## Crystals that contain nickel, densities of states near the Fermi level

I ran AM05 calculations in VASP 6.6.1 on 8 crystals that contain nickel to get their densities of states near the Fermi level. The table gives the results. The crystal structures were relaxed beforehand with PBEsol, not with the method used here. Unlike the other columns, the mean atomic mass needs no calculation, since the formula fixes it.

\begin{tabular}{lrrr}
\hline
crystal & structure & DOS within 0.2 eV of the Fermi level (states/eV per atom) & mean atomic mass (u) \\
\hline
Ni3Ir & Pmm2 & 1.7 & 92.07 \\
BaNi2As2 & I4/mmm & 0.8 & 80.91 \\
In2Ni4CuAg & Pm & 0.5 & 79.48 \\
NiPdGe2 & P2\_1/m & 0.3 & 77.59 \\
NiPdSi2 & Pmn2\_1 & 0.3 & 55.32 \\
ZrNiSi2 & Pmn2\_1 & 0.3 & 51.52 \\
NiSi & P2\_13 & 0.3 & 43.39 \\
Al5Ni & Amm2 & 0.4 & 32.27 \\
\hline
\end{tabular}

As a rule, a higher density of states near the Fermi level goes with a higher mean atomic mass in this table. Compare Al5Ni with NiPdGe2: the first has the higher density of states near the Fermi level (0.4 states/eV per atom against 0.3 states/eV per atom) and still the lower mean atomic mass (32.27 u against 77.59 u). The 3 crystals that contain silicon have a mean density of states near the Fermi level of 0.3 states/eV per atom, the others one of 0.7 states/eV per atom.